The following table summarises the bulk modulus and formation energy obtained so far for 9 crystals that contain boron. Every value comes from a calculation with r2SCAN+rVV10, run in VASP 6.6.1.

| crystal | structure | bulk modulus (GPa) | formation energy (eV/atom) |
|---|---|---|---|
| BP | P6_3/mmc | 73.21 | −0.0846 |
| BP | wurtzite | 172.55 | −0.4901 |
| LaB6 | Pm-3m | 182.06 | −0.6344 |
| BN | P-6m2 | 148.67 | −1.4520 |
| B2PN | P-6m2 | 94.60 | 0.0674 |
| BP | P-6m2 | 71.18 | −0.0800 |
| Ga5BN6 | P-62m | 111.02 | −0.3920 |
| BN | zinc blende | 394.09 | −1.4270 |
| GaB5N6 | P-62m | 139.06 | −1.1066 |

Looking across the table, the formation energy and the bulk modulus mostly move in opposite directions, so that a higher formation energy usually comes with a lower bulk modulus. This tendency does not hold everywhere. BP (wurtzite) has a higher formation energy than GaB5N6 (−0.4901 eV/atom against −1.1066 eV/atom), yet its bulk modulus of 172.55 GPa is higher than the 139.06 GPa of GaB5N6.

Likewise, LaB6 does not follow the pattern when set beside BN (P-6m2). Its formation energy is higher (−0.6344 eV/atom compared with −1.4520 eV/atom), while its bulk modulus is higher (182.06 GPa compared with 148.67 GPa). Of all the entries, BN (zinc blende) shows the highest bulk modulus, namely 394.09 GPa, and BP (P-6m2) the lowest, namely 71.18 GPa.